## Comparing maximum atomic spin moment and maximum gap near the Fermi level across point defects in crystals that contain fluorine

For this part of the report we calculated the maximum atomic spin moment and maximum gap near the Fermi level of 10 point defects in crystals that contain fluorine using HSE06@PBE in GPAW, and the results are collected in the table. We did not relax the structures in this step. They had already been relaxed with PBEsol.

\begin{tabular}{lrrrr}
\hline
crystal & crystal structure & defect & max. spin moment of an atom (μB) & max. gap near the Fermi level (eV) \\
\hline
LuYF6 & P2/m & Zr-doped, cell of 32 atoms & 0.7 & 7.500 \\
MgF2 & rutile & 12.5\% O, −2.4\% biaxial strain in the (001) plane & 0.5 & 3.984 \\
LiF & wurtzite & O-doped, cell of 36 atoms & 0.5 & 4.248 \\
PH4F & P6\_3mc & H vacancy (next to 1 F), cell of 35 atoms & 0.3 & 3.105 \\
K2AlF5 & P4/mmm & Hg-doped, cell of 32 atoms & 0.3 & 4.399 \\
InF3 & R-3c & Pb-doped, −1.5\% biaxial strain in the (0001) plane, cell of 32 atoms & 0.3 & 3.191 \\
LaOF & P4/nmm & La interstitial, cell of 25 atoms & 0.3 & 4.229 \\
TlPF6 & R-3m & Pb-doped, cell of 32 atoms & 0.3 & 5.271 \\
NaBF4 & Cmcm & F vacancy (site 2 of 2), cell of 35 atoms & 0.1 & 6.046 \\
CaBrF & P4/nmm & Br vacancy, cell of 23 atoms & 0.0 & 4.022 \\
\hline
\end{tabular}

The largest maximum gap near the Fermi level we found belongs to Zr-doped LuYF6, at 7.500 eV. The smallest belongs to the H vacancy in PH4F, at 3.105 eV. Comparing the maximum gap near the Fermi level with the maximum atomic spin moment does not show a clear pattern for these crystals. The maximum gap near the Fermi level is almost the same for MgF2 with 12.5% O (3.984 eV) and the Br vacancy in CaBrF (4.022 eV), while the maximum atomic spin moment differs clearly: 0.5 μB against 0.0 μB.